## Results for point defects in crystals that contain tungsten: maximum shift of a host atom, defect formation energy and outward shift of the neighbours

The values in the table come from PET-OMAD-S calculations in UPET and give the maximum shift of a host atom, defect formation energy and outward shift of the neighbours of 15 point defects in crystals that contain tungsten.

| crystal | crystal structure | defect | max. shift of a host atom (Å) | defect formation energy (eV) | mean outward shift of neighbours (Å) |
|---|---|---|---|---|---|
| TaWC | P3m1 | Ta vacancy, cell of 26 atoms | 0.05 | 3.982 | 0.00 |
| TiW2B6 | R-3m | W-on-Ti antisite, cell of 36 atoms | 0.05 | 3.381 | 0.02 |
| VWN2 | Imm2 | N vacancy, cell of 31 atoms | 0.03 | 2.346 | 0.00 |
| NbWSi3Ge | Amm2 | Si vacancy (next to 3 Ge, 3 Nb, 2 Si and 2 W), cell of 35 atoms | 0.13 | 2.327 | 0.00 |
| W2MoSi3Ge3 | Cm | Si vacancy (next to 3 Ge, 2 Mo, 2 Si and 3 W), cell of 26 atoms | 0.18 | 2.002 | -0.02 |
| Ti9WGe6 | Amm2 | W-on-Ti antisite (site 4 of 4), cell of 32 atoms | 0.12 | 1.368 | 0.01 |
| Hf9W4S | P6_3/mmc | Hf-on-W antisite (next to 6 Hf and 6 W), cell of 28 atoms | 0.04 | 0.996 | 0.04 |
| PtIrW2 | Pmm2 | Pt-on-W antisite (site 2 of 2), cell of 32 atoms | 0.03 | 0.233 | 0.01 |
| NbW4 | I4/mmm | W-on-Nb antisite, cell of 25 atoms | 0.02 | 0.122 | -0.02 |
| WB2 | P6_3/mmc | B vacancy (site 3 of 3), cell of 47 atoms | 0.09 | 0.063 | -0.09 |
| WN | WC type | N vacancy, +1% biaxial strain in the (0001) plane, cell of 35 atoms | 0.04 | 0.001 | -0.04 |
| W2Mo | CdI2 type | Mo-on-W antisite, cell of 27 atoms | 0.00 | -0.009 | 0.00 |
| Ta7W | Im-3m | Ta-on-W antisite, cell of 32 atoms | 0.07 | -0.116 | 0.07 |
| TiNbAl12W2 | I4/mmm | Nb-on-W antisite, cell of 32 atoms | 0.02 | -1.099 | 0.01 |
| NbWO4 | Cmmm | Nb-on-W antisite, cell of 24 atoms | 0.08 | -2.045 | 0.05 |

The outward shift of the neighbours is largest for the Ta-on-W antisite in Ta7W, at 0.07 Å, and smallest for the B vacancy in WB2, at -0.09 Å. Comparing the defect formation energy with the outward shift of the neighbours, we see no consistent pattern in this table. Each defect is neutral, and its energy counts the atoms it adds or removes against the pure elements.